# Computed minimum direct gaps of selected crystals that contain gallium

The table below lists the minimum direct gaps of 14 crystals that contain gallium, calculated with G0W0@PBE in VASP 6.6.1. The calculations start from structures that had been relaxed beforehand with PBE. The mean atomic mass follows from the formula, so it is not a calculated result.

```json
[
  {"crystal": "AlGaBN3 (P3m1)", "mean atomic mass (u)": 24.92, "minimum direct gap (eV)": 4.55},
  {"crystal": "Sc3GaN4 (P4/mmm)", "mean atomic mass (u)": 32.58, "minimum direct gap (eV)": 1.20},
  {"crystal": "ScAlGa2N4 (Pm)", "mean atomic mass (u)": 33.43, "minimum direct gap (eV)": 3.73},
  {"crystal": "GaCuO2 (P6_3/mmc)", "mean atomic mass (u)": 41.32, "minimum direct gap (eV)": 2.72},
  {"crystal": "AlGa2As3 (I-4m2)", "mean atomic mass (u)": 65.20, "minimum direct gap (eV)": 1.41},
  {"crystal": "Ga2O3 (R-3c)", "mean atomic mass (u)": 37.49, "minimum direct gap (eV)": 4.30},
  {"crystal": "AlGaCu2O4 (P2/m)", "mean atomic mass (u)": 35.97, "minimum direct gap (eV)": 2.46},
  {"crystal": "YGaH2O4 (Pm)", "mean atomic mass (u)": 28.08, "minimum direct gap (eV)": 5.08},
  {"crystal": "LaGaO3 (R-3c)", "mean atomic mass (u)": 51.33, "minimum direct gap (eV)": 4.96},
  {"crystal": "GaInBN3 (P3m1)", "mean atomic mass (u)": 39.56, "minimum direct gap (eV)": 1.53},
  {"crystal": "AlGaInP3 (Cm)", "mean atomic mass (u)": 50.74, "minimum direct gap (eV)": 2.23},
  {"crystal": "GaTlF4 (I-4m2)", "mean atomic mass (u)": 58.35, "minimum direct gap (eV)": 7.87},
  {"crystal": "LaYAlGaO6 (R3)", "mean atomic mass (u)": 42.05, "minimum direct gap (eV)": 6.40},
  {"crystal": "Al2GaN3 (Immm)", "mean atomic mass (u)": 27.62, "minimum direct gap (eV)": 3.99}
]
```

Among these crystals, GaTlF4 has the largest minimum direct gap, at 7.87 eV, and Sc3GaN4 the smallest, at 1.20 eV. The mean atomic mass does not follow the minimum direct gap in any clear way here.